This table reports the net spin moment per atom and density of states near the Fermi level of 8 crystals that contain copper, calculated with SCAN using VASP 6.6.1. For every crystal, the structure entering these calculations had first been relaxed with PBEsol.

| crystal | structure | net moment per atom (μB) | DOS within 0.2 eV of the Fermi level (states/eV per atom) |
|---|---|---|---|
| La2CoCuSb4 | P-4m2 | 0.2 | 0.4 |
| Fe2CuPtB4 | Pm | 0.4 | 0.4 |
| Mg2Cu3O5 | I-4m2 | 0.3 | 0.4 |
| AlFeCu3Pd3 | P-4m2 | 0.5 | 0.5 |
| Al2Co2CuPt | P-4m2 | 0.7 | 0.5 |
| FeCu | WC type | 1.4 | 0.6 |
| LaNi4Cu | P-6m2 | 0.2 | 0.7 |
| GaCoCu2 | Heusler | 0.4 | 1.0 |

Splitting the table into the 3 crystals that contain iron and the rest gives mean values of net spin moment per atom of 0.8 μB and 0.4 μB, respectively. For these entries, knowing the density of states near the Fermi level does not allow the net spin moment per atom to be judged in any clear way.